We consider 9 crystals of three elements. For each of them, elastic constant C33 and Young's modulus were calculated with optB88-vdW, using CP2K.

| crystal | C33 (GPa) | Young's modulus (GPa) |
|---|---|---|
| ZnSiN2 (P3m1) | 374.7 | 226.89 |
| KZnBi (P4/nmm) | 32.1 | 25.34 |
| Pt4Se5S3 (P3m1) | 28.5 | 74.99 |
| LiTaTe2 (P6_3/mmc) | 82.5 | 87.09 |
| La2WS6 (R-3) | 92.8 | 66.72 |
| AlGaBi2 (P3m1) | 78.5 | 51.93 |
| Ba2HfO4 (I4/mmm) | 194.3 | 157.61 |
| SnSeS (P3m1) | 30.4 | 48.38 |
| AgAsN2 (I-42d) | 138.5 | 107.49 |

The Young's modulus and the elastic constant C33 go roughly hand in hand here. A higher Young's modulus generally comes with a higher elastic constant C33. An example against the trend is Pt4Se5S3 compared with KZnBi. With 74.99 GPa against 25.34 GPa, Pt4Se5S3 has the higher Young's modulus. Its elastic constant C33, however, is lower: 28.5 GPa against 32.1 GPa. The highest Young's modulus in the table belongs to ZnSiN2, at 226.89 GPa. The lowest belongs to KZnBi, at 25.34 GPa.